This table holds calculated density, mean nearest-neighbour distance and formation energy for 11 crystals of three elements. The calculations used optB88-vdW and were run in VASP. I did not calculate the mean atomic mass. It comes directly from the chemical formula.

```json
[
  {"crystal": "MgP2O6", "structure": "C2/m", "density (g/cm³)": 3.0, "mean atomic mass (u)": 20.2, "mean nearest-neighbour distance (Å)": 1.59, "formation energy (eV/atom)": -2.369},
  {"crystal": "ScBN2", "structure": "P-6m2", "density (g/cm³)": 3.1, "mean atomic mass (u)": 20.9, "mean nearest-neighbour distance (Å)": 1.86, "formation energy (eV/atom)": -0.077},
  {"crystal": "Ga4PN3", "structure": "P-43m", "density (g/cm³)": 5.3, "mean atomic mass (u)": 44.0, "mean nearest-neighbour distance (Å)": 2.05, "formation energy (eV/atom)": -0.365},
  {"crystal": "InAlN2", "structure": "Cm", "density (g/cm³)": 5.4, "mean atomic mass (u)": 42.5, "mean nearest-neighbour distance (Å)": 1.97, "formation energy (eV/atom)": -0.779},
  {"crystal": "Zr2SO", "structure": "P-6m2", "density (g/cm³)": 6.3, "mean atomic mass (u)": 57.6, "mean nearest-neighbour distance (Å)": 2.46, "formation energy (eV/atom)": -2.153},
  {"crystal": "TiMoN", "structure": "I4_1md", "density (g/cm³)": 7.2, "mean atomic mass (u)": 52.6, "mean nearest-neighbour distance (Å)": 2.08, "formation energy (eV/atom)": -0.955},
  {"crystal": "NiPt2Si6", "structure": "Immm", "density (g/cm³)": 7.3, "mean atomic mass (u)": 68.6, "mean nearest-neighbour distance (Å)": 2.41, "formation energy (eV/atom)": -0.285},
  {"crystal": "CoCu2Pt", "structure": "R3m", "density (g/cm³)": 12.2, "mean atomic mass (u)": 95.3, "mean nearest-neighbour distance (Å)": 2.56, "formation energy (eV/atom)": 0.037},
  {"crystal": "CuAuPd2", "structure": "P3m1", "density (g/cm³)": 12.9, "mean atomic mass (u)": 118.3, "mean nearest-neighbour distance (Å)": 2.69, "formation energy (eV/atom)": -0.034},
  {"crystal": "Ta4CoP", "structure": "P4/mcc", "density (g/cm³)": 14.3, "mean atomic mass (u)": 135.6, "mean nearest-neighbour distance (Å)": 2.55, "formation energy (eV/atom)": -0.438},
  {"crystal": "TaCo2Ir", "structure": "P4/mmm", "density (g/cm³)": 15.5, "mean atomic mass (u)": 122.8, "mean nearest-neighbour distance (Å)": 2.64, "formation energy (eV/atom)": -0.425}
]
```

The largest mean nearest-neighbour distance in the table belongs to CuAuPd2 (2.69 Å), the smallest to MgP2O6 (1.59 Å). Crystals with a larger mean nearest-neighbour distance mostly have a higher mean atomic mass as well. An exception to this is CuAuPd2. Its mean nearest-neighbour distance (2.69 Å) is larger than that of Ta4CoP (2.55 Å), yet its mean atomic mass (118.3 u) is lower than the 135.6 u of Ta4CoP.